The table below lists the mean nearest-neighbour distance and density of 9 crystals that contain rhodium. All values were calculated with PBEsol in GPAW.

| crystal | mean nearest-neighbour distance (Å) | density (g/cm³) |
|---|---|---|
| FeRhGe (P-62m) | 2.4634 | 9.272 |
| YRhRu2Si2 (Cmmm) | 2.5233 | 7.903 |
| NiRhRu2 (P3m1) | 2.5563 | 11.790 |
| MgRhGe3 (I4mm) | 2.5596 | 6.342 |
| Li8Al3GaRh4 (P-43m) | 2.5648 | 4.846 |
| Cu6RhIr (P-6m2) | 2.5649 | 11.542 |
| TiRh (CsCl type) | 2.6647 | 8.594 |
| Hf2VRh (Cmmm) | 2.7836 | 12.438 |
| Sc4AgRh3 (Im-3m) | 2.8016 | 7.313 |

There is no clear connection here between the mean nearest-neighbour distance and the density.